This table holds the densities of 10 crystals of space group Cm, calculated with PBE in Quantum ESPRESSO 7.5. The mean atomic mass in the table is not a calculated result. It follows from the formula.

```
crystal	mean atomic mass (u)	density (g/cm³)
LiCNO	12.2	1.8
MnH4BrClO2	22.9	2.5
Ca4B3SbO10	26.4	3.3
ScAlGaInO6	35.2	4.8
Ga3AlN4	36.5	5.3
In2B2SbN3	51.9	5.2
W3Mo5N8	71.5	11.7
Mg2CdHgTe4	109.0	5.1
Bi2Sb2Te3Se3	128.1	6.4
Ta5NbW6	175.1	17.1
```

Sorting by density roughly sorts by mean atomic mass too, since higher densities tend to come with higher mean atomic masses. An exception is Ga3AlN4: its density is higher than that of Mg2CdHgTe4 (5.3 g/cm³ against 5.1 g/cm³), yet its mean atomic mass is lower (36.5 u against 109.0 u).

The larger volume per atom of Mg2CdHgTe4, 35.549 Å³ against 11.486 Å³ for Ga3AlN4, makes it the less dense crystal, even with its heavier atoms. Density is mean atomic mass over volume per atom, so nothing else is needed to explain this. Of all entries, Ta5NbW6 comes out with the highest density (17.1 g/cm³). The lowest density is that of LiCNO, at 1.8 g/cm³.